For 8 crystals of space group R3m, the minimum optical phonon frequency, mean nearest-neighbour distance and maximum zone-centre phonon frequency without LO shift were calculated with PET-OMat-S, using UPET. The results are given in the following table.

<table>
<tr><th>crystal</th><th>min. optical phonon at Γ (cm⁻¹)</th><th>mean nearest-neighbour distance (Å)</th><th>max. phonon at Γ, no LO shift (cm⁻¹)</th></tr>
<tr><td>Hg2Pb3SeS4</td><td>−115</td><td>2.917</td><td>225.5</td></tr>
<tr><td>KScTeS</td><td>94</td><td>2.871</td><td>278.2</td></tr>
<tr><td>Cd2TeSe</td><td>31</td><td>2.734</td><td>163.0</td></tr>
<tr><td>Hg2SeS</td><td>24</td><td>2.626</td><td>225.5</td></tr>
<tr><td>Si2GeSn</td><td>67</td><td>2.471</td><td>421.8</td></tr>
<tr><td>CdSiTeC</td><td>65</td><td>2.127</td><td>863.2</td></tr>
<tr><td>LuScO3</td><td>116</td><td>2.093</td><td>607.2</td></tr>
<tr><td>BaTiO3</td><td>156</td><td>2.059</td><td>541.7</td></tr>
</table>

The data indicate that a smaller mean nearest-neighbour distance is usually found alongside a higher minimum optical phonon frequency. One departure from this concerns KScTeS and Hg2SeS. Although the minimum optical phonon frequency of KScTeS is higher, at 94 cm⁻¹ against 24 cm⁻¹, its mean nearest-neighbour distance is larger, at 2.871 Å against 2.626 Å.

In the phonon data tabulated below, imaginary frequencies appear with a negative sign. A structure with such a frequency is not stable in this form.